# Calculated maximum gap near the Fermi level and maximum atomic spin moment of hydrogen interstitials

Below are the maximum gap near the Fermi level and maximum atomic spin moment of 10 hydrogen interstitials. They come from HSE06@PBE calculations in GPAW. All geometries had been optimized with PBEsol before this work.

| crystal | crystal structure | defect | max. gap near the Fermi level (eV) | max. spin moment of an atom (μB) |
|---|---|---|---|---|
| RbH | rock salt | H interstitial, cell of 33 atoms | 2.563 | 0.029 |
| BaHCl | P4/nmm | H interstitial, cell of 25 atoms | 3.087 | 0.058 |
| NaH | I4/mmm | H interstitial, +0.5% biaxial strain in the (001) plane, cell of 33 atoms | 2.414 | 0.065 |
| GeSiC2 | P3m1 | H interstitial, cell of 37 atoms | 2.117 | 0.143 |
| BN | wurtzite | H interstitial, cell of 37 atoms | 3.224 | 0.150 |
| SiC | wurtzite | H interstitial, cell of 49 atoms | 1.464 | 0.169 |
| AlN | wurtzite | H interstitial, cell of 49 atoms | 2.434 | 0.186 |
| K4NaCl5 | I4/m | H interstitial, cell of 31 atoms | 3.799 | 0.238 |
| SiO2 | Pna2_1 | H interstitial, cell of 25 atoms | 5.380 | 0.263 |
| Li3SbS3 | R-3 | H interstitial, cell of 29 atoms | 1.128 | 0.269 |

The H interstitial in SiO2 has the largest maximum gap near the Fermi level, 5.380 eV. The H interstitial in Li3SbS3 has the smallest maximum gap near the Fermi level, 1.128 eV. Here, knowing the maximum gap near the Fermi level says little about the maximum atomic spin moment. Compare the H interstitial in NaH and the H interstitial in AlN. Their maximum gaps near the Fermi level, 2.414 eV and 2.434 eV, are almost equal. Their maximum atomic spin moments, 0.065 μB and 0.186 μB, are clearly different.